### Calculated density and mean nearest-neighbour distance of crystals of space group P3m1

For 16 crystals of space group P3m1, the table reports the density and mean nearest-neighbour distance as calculated with PBE+D4 in CP2K. The calculations do not produce the mean atomic mass. The formula alone determines it.

| crystal | density (g/cm³) | mean atomic mass (u) | mean nearest-neighbour distance (Å) |
|---|---|---|---|
| GaInSb2 | 5.53 | 107.02 | 2.72 |
| Cd6Se5S | 5.36 | 91.78 | 2.63 |
| Ga2In2TeSe3 | 5.37 | 91.70 | 2.61 |
| In2AsP | 5.11 | 83.88 | 2.59 |
| Cd2HgSeS2 | 5.85 | 94.75 | 2.57 |
| Al2GaSb2As | 4.51 | 73.69 | 2.56 |
| GaInAs2 | 5.36 | 83.60 | 2.52 |
| Ga4SbAs3 | 5.31 | 78.18 | 2.49 |
| AlGa2As3 | 4.72 | 65.20 | 2.46 |
| Al2GaAs3 | 4.22 | 58.08 | 2.46 |
| Mg3ZnHg2S6 | 4.32 | 60.99 | 2.45 |
| ZnCdSeS | 4.96 | 72.21 | 2.42 |
| Ga4As3P | 4.99 | 66.83 | 2.42 |
| Ga4As3N | 5.37 | 64.71 | 2.27 |
| Al2PN | 2.77 | 24.74 | 2.02 |
| LiAlO2 | 2.74 | 16.48 | 1.77 |

In most pairs of crystals, the one with the larger mean nearest-neighbour distance also has the higher mean atomic mass. Against the trend, the mean atomic mass of Al2GaAs3 is lower than that of ZnCdSeS, 58.08 u against 72.21 u, although its mean nearest-neighbour distance is larger, 2.46 Å against 2.42 Å. A further exception involves Ga2In2TeSe3 and Cd2HgSeS2: Ga2In2TeSe3 has the larger mean nearest-neighbour distance (2.61 Å against 2.57 Å), yet its mean atomic mass of 91.70 u is lower than the 94.75 u of Cd2HgSeS2. No crystal here exceeds GaInSb2 in mean nearest-neighbour distance (2.72 Å), and none falls below LiAlO2 (1.77 Å).

The calculations leave open whether all of these crystals can be made, and some of them exist only on paper.